Computed density, maximum zone-centre phonon frequency without LO shift and refractive index of crystals that contain oxygen

This table collects calculated values of density, maximum zone-centre phonon frequency without LO shift and refractive index for 15 crystals that contain oxygen. The calculations used r2SCAN+D3(BJ) as implemented in the unnamed plane-wave code.

```
crystal	density (g/cm³)	max. phonon at Γ, no LO shift (cm⁻¹)	long-wavelength refractive index
ZrSiO4 (I4_1/amd)	4.7	1020.5	1.97
Si3CO8 (C2/m)	4.1	1005.0	1.98
TaNbIn2O8 (P2)	7.3	821.4	2.16
TiGeO4 (P6_3mc)	2.3	1058.0	1.59
NaTaO2 (P6_3/mmc)	9.2	683.6	2.64
SiO2 (C222_1)	2.3	1261.8	1.48
Y2O3 (P-3m1)	5.6	509.0	2.03
SrO2 (Cmcm)	3.9	889.2	1.64
Sc2GaInO6 (R3)	5.4	657.2	2.08
BSbO4 (I4_1/amd)	6.1	983.6	2.03
PH13C16O2 (P-1)	1.5	3236.2	1.92
Zr3HfO8 (P-42m)	7.2	724.4	2.24
MgAs2O6 (C2/m)	4.1	969.2	1.79
CuCNO (P6_3mc)	3.7	2417.7	1.98
LiNbO3 (R-3)	4.5	793.0	2.05
```

Among these crystals, NaTaO2 reaches the highest refractive index. The crystal with the lowest refractive index is SiO2. Crystals with a higher refractive index tend to have a higher density as well. The tendency does not hold for CuCNO and MgAs2O6. Although the refractive index is higher for CuCNO, at 1.98 compared with 1.79, its density of 3.7 g/cm³ is lower than the 4.1 g/cm³ of MgAs2O6.